**Computed densities of states near the Fermi level of crystals that contain copper**

This table collects calculated values of densities of states near the Fermi level for 15 crystals that contain copper. The calculations used AM05 as implemented in VASP. The calculations start from structures relaxed with another method, r2SCAN. The mean atomic mass in the table comes from the chemical formula, not from the calculations.

| crystal | mean atomic mass (u) | DOS within 0.2 eV of the Fermi level (states/eV per atom) |
|---|---|---|
| In2CuAu2Sb (R3m) | 135 | 0.37 |
| NiCuAu2Sn4 (C2/m) | 124 | 0.35 |
| CuSbTe2 (R3m) | 110 | 0.43 |
| NiCuAg2Sn4 (C2/m) | 102 | 0.36 |
| Cu3Ir (Cmmm) | 96 | 0.56 |
| Cu4Pt (R-3m) | 90 | 0.34 |
| CuAg (P4/mmm) | 86 | 0.29 |
| Cu5PdSn2 (Pm) | 83 | 0.31 |
| NiCu2Sn (Amm2) | 76 | 0.44 |
| CoCu4 (R-3m) | 63 | 0.60 |
| Co3Ni4Cu3 (P3m1) | 60 | 0.96 |
| AlCu4 (I4/m) | 56 | 0.29 |
| Al6CuRu2 (C2/m) | 48 | 0.21 |
| Ti2AlCu (P2_1/m) | 47 | 0.75 |
| CuF (I4/mmm) | 41 | 0.63 |

The density of states near the Fermi level ranges from 0.21 states/eV per atom for Al6CuRu2 to 0.96 states/eV per atom for Co3Ni4Cu3. No clear trend links the density of states near the Fermi level to the mean atomic mass here. Whether each of these crystals can actually be made is not settled by such calculations. Some are known only on paper.